We ran r2SCAN calculations in the unnamed plane-wave code for 10 crystals of space group P6_3/mmc. The table gives the resulting basal-plane phonon-limited resistivity at 300 K and formation energy for each of them.

```
crystal	basal-plane phonon-limited resistivity at 300 K (μΩ cm)	formation energy (eV/atom)
Ti3GeC2	15.28	-1.00
Zr2AlN	22.65	-1.21
ZrNi2Sn	26.81	-0.53
Hf2AlN	16.78	-1.17
Nb2Al3Pt	31.22	-0.77
ScP	23.35	-1.66
Ti2AlN	16.16	-1.30
HfP	23.70	-1.44
Ti2GeC	17.11	-0.93
VIr3	14.05	-0.55
```

In this table, the formation energy and the basal-plane phonon-limited resistivity at 300 K show no clear relation to each other. At the top of the range, the basal-plane phonon-limited resistivity at 300 K of Nb2Al3Pt is highest, at 31.22 μΩ cm. At the bottom sits VIr3, with 14.05 μΩ cm.